**Calculated formation energy and band gap of crystals of space group P-1**

This table contains 14 crystals of space group P-1. Their formation energy and band gap were computed in GPAW with r2SCAN. It should be kept in mind that the mean atomic mass is given by the formula alone.

| crystal | formation energy (eV/atom) | mean atomic mass (u) | band gap (eV) |
|---|---|---|---|
| Al2SiO5 | -3.15 | 20.3 | 6.7 |
| Hf2N2O | -2.36 | 80.2 | 2.3 |
| CaGe2O5 | -2.27 | 33.2 | 3.4 |
| BaGe2O5 | -2.15 | 45.3 | 2.9 |
| Y2Sc4As3Te3 | -1.60 | 80.4 | 0.0 |
| SiGeS4O12 | -1.44 | 23.4 | 4.6 |
| Sc3Al2InN6 | -1.43 | 32.3 | 1.9 |
| HfTiTa4Nb2C8 | -0.84 | 77.0 | 0.0 |
| VCrB2 | -0.65 | 31.1 | 0.0 |
| Pb8Te6SeS | -0.53 | 158.4 | 0.9 |
| PdPtAs4 | -0.39 | 100.2 | 0.6 |
| NbAl9W2 | -0.27 | 58.6 | 0.0 |
| WSnTe2Se2 | -0.18 | 119.3 | 0.0 |
| CuIr | 0.45 | 127.9 | 0.0 |

Crystals with a higher formation energy tend to have a smaller band gap. Against the trend, a higher formation energy is found for Pb8Te6SeS than for Y2Sc4As3Te3 (-0.53 eV/atom and -1.60 eV/atom), whereas the band gap of Pb8Te6SeS is larger: 0.9 eV, compared with 0.0 eV. A deviation of the same kind is observed for SiGeS4O12 relative to Hf2N2O. The formation energy of SiGeS4O12 is higher, at -1.44 eV/atom against -2.36 eV/atom, but a larger band gap is obtained for it (4.6 eV against 2.3 eV). The formation energy is nearly the same for SiGeS4O12 (-1.44 eV/atom) and Sc3Al2InN6 (-1.43 eV/atom), but the band gap differs clearly: 4.6 eV against 1.9 eV. A mean formation energy of -2.27 eV/atom is found for the 5 crystals that contain oxygen, compared with -0.60 eV/atom for the rest. The formation energy ranges from -3.15 eV/atom for Al2SiO5 to 0.45 eV/atom for CuIr.